For 6 crystals that contain aluminium, the table gives the transverse speed of sound and net spin moment per atom as calculated with LDA in the unnamed plane-wave code.

```json
[
  {"crystal": "MnAlNiAu (Pmmm)", "transverse speed of sound (km/s)": 2.606, "net moment per atom (μB)": 0.801},
  {"crystal": "MnAlNiIr (Pmmm)", "transverse speed of sound (km/s)": 2.748, "net moment per atom (μB)": 1.036},
  {"crystal": "MnAlNiRh (Pmmm)", "transverse speed of sound (km/s)": 3.002, "net moment per atom (μB)": 1.077},
  {"crystal": "Sc2AlCo (P4/mmm)", "transverse speed of sound (km/s)": 3.080, "net moment per atom (μB)": 0.000},
  {"crystal": "AlFe7 (I4/mmm)", "transverse speed of sound (km/s)": 3.610, "net moment per atom (μB)": 1.540},
  {"crystal": "Al3Fe5 (Cmmm)", "transverse speed of sound (km/s)": 4.366, "net moment per atom (μB)": 0.389}
]
```

Across the table, the net spin moment per atom does not follow the transverse speed of sound in any clear way. Averaged over the 3 crystals that contain nickel, the transverse speed of sound is 2.785 km/s, compared with 3.685 km/s for the rest.